Table of density, mean nearest-neighbour distance and formation energy for crystals of space group Fmm2

For 10 crystals of space group Fmm2 I calculated the density, mean nearest-neighbour distance and formation energy with PBE, running the calculations in VASP 6.6.1. The table lists the results. The mean atomic mass follows from the chemical formula alone, so it is not a computed result.

| crystal | mean atomic mass (u) | density (g/cm³) | mean nearest-neighbour distance (Å) | formation energy (eV/atom) |
|---|---|---|---|---|
| NiCuRu | 74 | 9.82 | 2.488 | 0.287 |
| Al3GaAs2P2 | 45 | 3.39 | 2.417 | -0.506 |
| Ga2B2SbP3 | 47 | 4.44 | 2.156 | -0.029 |
| Al2In2SbAs3 | 79 | 4.68 | 2.569 | -0.281 |
| Sr7CaIn2Bi2 | 108 | 4.44 | 3.401 | -0.503 |
| Li3PSe2S2 | 34 | 2.63 | 2.267 | -0.850 |
| Al2Ga2PN3 | 33 | 4.19 | 1.991 | -0.650 |
| Cu12SiGeSn2 | 69 | 8.40 | 2.587 | 0.000 |
| Ga2Au2Te3Se | 124 | 4.75 | 2.540 | -0.031 |
| AlGa3As2P2 | 56 | 4.18 | 2.417 | -0.418 |

Most crystals with a higher formation energy also come out with a higher density. Ga2B2SbP3 has a higher formation energy than Al2In2SbAs3 (-0.029 eV/atom against -0.281 eV/atom), yet its density is lower (4.44 g/cm³ against 4.68 g/cm³). Averaged over the 5 crystals that contain phosphorus, the formation energy is -0.491 eV/atom. For the rest it is -0.106 eV/atom. I should point out that these calculations say nothing about whether every crystal listed can actually be made. Some are known only on paper.